Table of mean nearest-neighbour distance and surface energy: films with (100) faces that contain molybdenum

Calculated values of mean nearest-neighbour distance and surface energy are given below for 15 films with (100) faces that contain molybdenum. All calculations used MACE-MPA-0 and were run in MACE.

```json
[
  {"crystal": "CoNiMoSi6(100)", "crystal structure": "I4mm", "film": "3.6 Å", "mean nearest-neighbour distance (Å)": 2.2963, "surface energy (J/m²)": 1.36},
  {"crystal": "Ni3Mo(100)", "crystal structure": "Pmmn", "film": "6.4 Å", "mean nearest-neighbour distance (Å)": 2.5169, "surface energy (J/m²)": 2.28},
  {"crystal": "W4Mo(100)", "crystal structure": "C2/m", "film": "19.3 Å", "mean nearest-neighbour distance (Å)": 2.6928, "surface energy (J/m²)": 3.58},
  {"crystal": "Nb2Mo3(100)", "crystal structure": "C2/m", "film": "19.4 Å", "mean nearest-neighbour distance (Å)": 2.7081, "surface energy (J/m²)": 3.02},
  {"crystal": "NbW2Mo2(100)", "crystal structure": "C2/m", "film": "13.1 Å", "mean nearest-neighbour distance (Å)": 2.7178, "surface energy (J/m²)": 3.73},
  {"crystal": "W5Mo2(100)", "crystal structure": "Fmmm", "film": "7.9 Å", "mean nearest-neighbour distance (Å)": 2.6842, "surface energy (J/m²)": 3.81},
  {"crystal": "WMo(100)", "crystal structure": "C2/m", "film": "4.4 Å", "mean nearest-neighbour distance (Å)": 2.6349, "surface energy (J/m²)": 2.81},
  {"crystal": "TiMoN(100)", "crystal structure": "I-4m2", "film": "6.3 Å", "mean nearest-neighbour distance (Å)": 2.0302, "surface energy (J/m²)": 1.97},
  {"crystal": "VPt4Mo(100)", "crystal structure": "C2/m", "film": "4.2 Å", "mean nearest-neighbour distance (Å)": 2.7096, "surface energy (J/m²)": 2.02},
  {"crystal": "Sr2NiMoO6(100)", "crystal structure": "I4/m", "film": "11.1 Å", "mean nearest-neighbour distance (Å)": 2.0240, "surface energy (J/m²)": 1.00},
  {"crystal": "WMo4(100)", "crystal structure": "C2/m", "film": "19.4 Å", "mean nearest-neighbour distance (Å)": 2.6977, "surface energy (J/m²)": 3.15},
  {"crystal": "NbWMo(100)", "crystal structure": "Fmm2", "film": "8.0 Å", "mean nearest-neighbour distance (Å)": 2.6503, "surface energy (J/m²)": 3.18},
  {"crystal": "NbMo(100)", "crystal structure": "P2/m", "film": "9.3 Å", "mean nearest-neighbour distance (Å)": 2.6659, "surface energy (J/m²)": 2.91},
  {"crystal": "MoP2(100)", "crystal structure": "C2/m", "film": "14.7 Å", "mean nearest-neighbour distance (Å)": 2.4205, "surface energy (J/m²)": 1.50},
  {"crystal": "Sr2RuMoO6(100)", "crystal structure": "I4/m", "film": "11.2 Å", "mean nearest-neighbour distance (Å)": 2.0780, "surface energy (J/m²)": 1.05}
]
```

The data suggest that the mean nearest-neighbour distance is generally larger for crystals with a higher surface energy. Compare NbWMo(100) with VPt4Mo(100): surface energy 3.18 J/m² against 2.02 J/m², mean nearest-neighbour distance 2.6503 Å against 2.7096 Å. Here the higher surface energy comes with a smaller mean nearest-neighbour distance, contrary to the tendency. The comparison of W5Mo2(100) with Nb2Mo3(100) also runs counter to the pattern. The surface energy is higher for W5Mo2(100) (3.81 J/m² against 3.02 J/m²), whereas the mean nearest-neighbour distance of W5Mo2(100) is smaller (2.6842 Å against 2.7081 Å). Splitting the table, the 6 crystals that contain tungsten give a mean surface energy of 3.38 J/m² and the others 1.90 J/m². Of the crystals listed, W5Mo2(100) has the highest surface energy (3.81 J/m²) and Sr2NiMoO6(100) the lowest (1.00 J/m²).